Crystals of two elements: elastic constant C11, minimum optical phonon frequency and density

Below are calculated elastic constant C11, minimum optical phonon frequency and density for 13 crystals of two elements. The values come from PET-MAD-S 1.6 calculations run in UPET 0.3.1.

| crystal | C11 (GPa) | min. optical phonon at Γ (cm⁻¹) | density (g/cm³) |
|---|---|---|---|
| SiC (wurtzite) | 459.66 | 261.63 | 3.210 |
| ZrO2 (fluorite) | 569.06 | 245.47 | 6.232 |
| SiC (P6_3mc) | 457.57 | 191.04 | 3.214 |
| Ti3Sn (Cu3Au type) | 129.57 | 171.02 | 6.058 |
| VAl5 (R-3c) | 173.13 | 160.35 | 3.441 |
| Ti3Pd2 (I4/mmm) | 159.08 | 109.79 | 7.383 |
| NbBi (I4_1md) | 199.50 | 94.04 | 10.873 |
| ZrO2 (P4_2/nmc) | 372.11 | 68.07 | 6.031 |
| TaV6 (I4/mmm) | 205.30 | 57.91 | 8.112 |
| PdTe2 (Pa-3) | 83.67 | 51.92 | 7.915 |
| TaIr2 (P6_422) | 324.06 | -84.86 | 19.982 |
| Hg3P2 (Pn-3m) | 65.53 | -116.12 | 8.908 |
| Ti7Nb (Im-3m) | 70.51 | -138.69 | 5.102 |

ZrO2 (fluorite) marks the upper end of the elastic constant C11 range with 569.06 GPa, and Hg3P2 the lower end with 65.53 GPa. A higher elastic constant C11 mostly goes with a higher minimum optical phonon frequency.

The trend does not hold for TaIr2 compared with Ti3Sn. With an elastic constant C11 of 324.06 GPa against 129.57 GPa, TaIr2 still has the lower minimum optical phonon frequency, -84.86 cm⁻¹ against 171.02 cm⁻¹. Likewise, ZrO2 (P4_2/nmc) has a higher elastic constant C11 than VAl5 (372.11 GPa vs. 173.13 GPa) but the lower minimum optical phonon frequency of the two (68.07 cm⁻¹ vs. 160.35 cm⁻¹). The mean elastic constant C11 is 119.72 GPa for the 3 crystals that contain titanium and 290.96 GPa for all others.

Phonon frequencies listed as negative are imaginary. Where they occur, the structure is not stable as given.